## Table of elastic constant C13 and shear modulus for crystals of four elements

Calculated values of elastic constant C13 and shear modulus for 8 crystals of four elements follow. All runs used CHGNet 0.3.0 in the chgnet package.

| crystal | structure | C13 (GPa) | shear modulus (GPa) |
|---|---|---|---|
| Sr3CoIrO6 | R-3c | 64.03 | 29.97 |
| Cs3ScV2O8 | P-3m1 | 22.61 | 16.22 |
| KScSn2O6 | P4/mmm | 90.83 | 33.79 |
| Hf2FeNiO6 | R3 | 85.12 | 46.37 |
| LuCrFeO4 | R3m | 80.00 | 29.89 |
| Ba2VFeO6 | P4/mmm | 89.32 | 61.56 |
| Na2VOsO6 | R-3 | 82.83 | 32.70 |
| Sr3HfNb2O9 | P4/mmm | 83.87 | 52.89 |

Elastic constant C13 and shear modulus mostly rise together here. One exception: KScSn2O6 has a higher elastic constant C13 than Sr3HfNb2O9 (90.83 GPa against 83.87 GPa), while its shear modulus is lower (33.79 GPa against 52.89 GPa). KScSn2O6 and Ba2VFeO6 have nearly the same elastic constant C13 (90.83 GPa and 89.32 GPa) but clearly different shear modulus: 33.79 GPa against 61.56 GPa.